## The gap between filled and empty levels and maximum atomic spin moment of point defects in crystals that contain magnesium

In this table you will find 19 point defects in crystals that contain magnesium. I computed their gap between filled and empty levels and maximum atomic spin moment with HSE06, running VASP. These values rest on structures that had already been relaxed, using PBE rather than the present method.

| crystal | crystal structure | defect | gap between filled and empty levels (eV) | max. spin moment of an atom (μB) |
|---|---|---|---|---|
| MgZn3O4 | P3m1 | Au-doped, cell of 32 atoms | 0.00 | 0.35 |
| MgO | R-3m | Mg vacancy, −2.4% biaxial strain in the (111) plane, cell of 31 atoms | 0.00 | 0.20 |
| MgZn3Te4 | P-43m | 8.33% Ga | 0.00 | 0.18 |
| Mg2ZnAsP | P3m1 | P vacancy, cell of 29 atoms | 0.00 | 0.06 |
| Mg2Cd2SeS3 | Cmmm | Sb-doped, −1% biaxial strain in the (010) plane, cell of 32 atoms | 0.00 | 0.28 |
| Mg6Te5Se | P3m1 | 5% Bi | 0.00 | 0.35 |
| MgZnSn4O10 | Amm2 | In-doped, cell of 48 atoms | 0.13 | 0.30 |
| MgTe | wurtzite | Ga-doped, cell of 36 atoms | 0.26 | 0.24 |
| Mg3Te2Se | P6_3mc | In-doped, cell of 36 atoms | 0.31 | 0.25 |
| MgSe | rock salt | As-doped, cell of 54 atoms | 0.53 | 0.28 |
| MgZnF4 | Cmmm | In-doped, cell of 24 atoms | 0.58 | 0.50 |
| MgV2O6 | C2/m | V vacancy, cell of 26 atoms | 0.61 | 0.85 |
| KMgF3 | cubic perovskite | Bi-doped, cell of 35 atoms | 0.87 | 0.54 |
| MgZnO2 | R-3m | N-doped, cell of 28 atoms | 1.39 | 0.47 |
| Mg2VBiO6 | Pnma | V vacancy, cell of 39 atoms | 2.41 | 0.49 |
| MgZn5O6 | R3 | Cu-doped, cell of 24 atoms | 2.48 | 0.79 |
| SrMg2FeH8 | P-3m1 | Fe-on-Mg antisite, cell of 36 atoms | 3.09 | 3.55 |
| MgMnTe2 | P-4m2 | Ca-doped, cell of 32 atoms | 3.24 | 4.42 |
| MgMnF4 | Cmmm | Mg-on-Mn antisite, cell of 24 atoms | 5.24 | 4.66 |

If we sort the table by maximum atomic spin moment, the P vacancy in Mg2ZnAsP comes at one end with 0.06 μB and the Mg-on-Mn antisite in MgMnF4 at the other with 4.66 μB. On the whole, crystals with a larger maximum atomic spin moment also have a larger gap between filled and empty levels, though the rule is not strict. Compare Au-doped MgZn3O4 and Ga-doped MgTe. The maximum atomic spin moment is 0.35 μB for Au-doped MgZn3O4 and 0.24 μB for Ga-doped MgTe, the gap between filled and empty levels 0.00 eV and 0.26 eV. Here the crystal with the larger maximum atomic spin moment has the smaller gap between filled and empty levels, contrary to the trend.